# Calculated net spin moment per atom and mean nearest-neighbour distance, crystals of three elements

Below are net spin moment per atom and mean nearest-neighbour distance for 17 crystals of three elements. All numbers come from our own PBE calculations in VASP.

```
crystal   structure  net moment per atom (μB)  mean nearest-neighbour distance (Å)
LaFeS3          R3m                      0.00                                2.396
MnCdS2           Cm                      0.00                                2.437
Ba3Ti3O8       C2/m                      0.14                                2.153
SrCo2P2      I4/mmm                      0.16                                2.411
CrGa8W         C2/m                      0.17                                2.669
TiAl2Ir      I4/mmm                      0.33                                2.680
Sr3Ru2O7     I4/mmm                      0.33                                2.138
TaMoO4       P2_1/c                      0.49                                2.027
TaCrO4        I-4m2                      0.50                                1.993
Fe3Au3O8        R32                      0.57                                1.911
Nb2Co3Ag       R-3m                      0.79                                2.576
CoNiPt2        Pmmm                      0.83                                2.652
FeRu2Pb     Heusler                      1.06                                2.734
MnCuPd2        Pmmm                      1.10                                2.660
Fe2SiO4      spinel                      1.14                                1.798
MnZnO2       Pmc2_1                      1.25                                2.021
EuZnTe2        R-3m                      1.73                                3.037
```

Comparing the net spin moment per atom with the mean nearest-neighbour distance across the table reveals no clear pattern.